**Estimated Vickers hardness, elastic constant C12, elastic constant C11 and elastic constant C13 across crystals of space group P-4m2**

We ran PET-OMAD-S calculations in UPET on 11 crystals of space group P-4m2, and what you see in the table are the resulting estimated Vickers hardness, elastic constant C12, elastic constant C11 and elastic constant C13.

```
crystal     estimated Vickers hardness (GPa)  C12 (GPa)  C11 (GPa)  C13 (GPa)
GaIn3N4                                  8.7      64.76      234.5     118.84
Al2AsN                                   8.2      61.77      189.6      89.23
GaInN2                                  10.6      61.03      268.1     123.85
SiGe2C                                   9.9      52.07      187.3      82.84
Si7C                                     8.9      51.18      189.2      72.39
InBSb2                                   4.1      42.08       84.0      51.91
Si7Sn                                    6.0      38.15      140.9      58.96
Al2SbP                                   5.0      30.32      116.0      48.90
Ga2AsP                                   6.1      27.62      134.9      53.24
In6SbAs2P3                               3.8      26.85       93.7      44.43
GaInAs2                                  4.4      23.84      103.5      44.81
```

For estimated Vickers hardness, the two ends are GaInN2 at 10.6 GPa and In6SbAs2P3 at 3.8 GPa. Now compare estimated Vickers hardness with elastic constant C11: crystals with a higher estimated Vickers hardness mostly have a higher elastic constant C11 too. If you compare SiGe2C with GaIn3N4, it goes against the trend. SiGe2C has the higher estimated Vickers hardness (9.9 GPa against 8.7 GPa), and still its elastic constant C11 (187.3 GPa) is lower than that of GaIn3N4 (234.5 GPa). Averaged over the 3 crystals that contain antimony, the estimated Vickers hardness is 4.3 GPa, while the others come to 7.8 GPa.